### Mean nearest-neighbour distance and density of crystals that contain silicon: calculated values

Calculations with PBE+D3(BJ) in CP2K were made for 16 crystals that contain silicon, and the mean nearest-neighbour distance and density obtained from them are listed below. The column with the mean atomic mass did not come from the calculations but from the formulas.

```
crystal           mean nearest-neighbour distance (Å)  mean atomic mass (u)  density (g/cm³)
SiGeO4 (C222_1)                                  1.66                  27.5             3.29
SiGeO4 (P1)                                      1.68                  27.5             2.94
Si3N4 (P6_3/m)                                   1.74                  20.0             3.18
ZnSiO3 (C2/m)                                    1.77                  28.3             4.88
SiTeO4 (Cmmm)                                    1.88                  36.6             5.38
Si5GeSnC5 (Pm)                                   1.95                  32.7             4.38
CdSiN2 (P-6m2)                                   1.96                  42.1             4.83
SiO2 (fluorite)                                  1.97                  20.0             4.21
SiS2 (I-42d)                                     2.14                  30.7             2.43
Si4Ge3C (Amm2)                                   2.16                  42.8             3.88
MgSiAsP (R3m)                                    2.35                  39.6             2.96
Si3Ge5Sn4 (Cm)                                   2.48                  76.9             4.89
Ca6SiGeO2 (Imm2)                                 2.50                  37.3             2.98
SiGe3Sn2 (Cm)                                    2.50                  80.6             5.06
SiGe5Sn2 (Pm)                                    2.50                  78.6             5.09
SiGe4Sn3 (P3m1)                                  2.55                  84.3             5.14
```

The values of the mean nearest-neighbour distance spanned the range between SiGeO4 (C222_1), with 1.66 Å, and SiGe4Sn3, with 2.55 Å. The mean nearest-neighbour distance and the mean atomic mass went largely together: a larger mean nearest-neighbour distance usually came with a higher mean atomic mass. This did not hold for SiO2 and ZnSiO3. The mean nearest-neighbour distance of SiO2 was larger (1.97 Å against 1.77 Å), while its mean atomic mass was lower (20.0 u against 28.3 u). The mean nearest-neighbour distance of Si3Ge5Sn4, 2.48 Å, lay close to that of Ca6SiGeO2, 2.50 Å. Their mean atomic mass, on the other hand, was clearly different: 76.9 u against 37.3 u. Whether every one of these crystals could be made was not settled by such calculations. Some were known only on paper.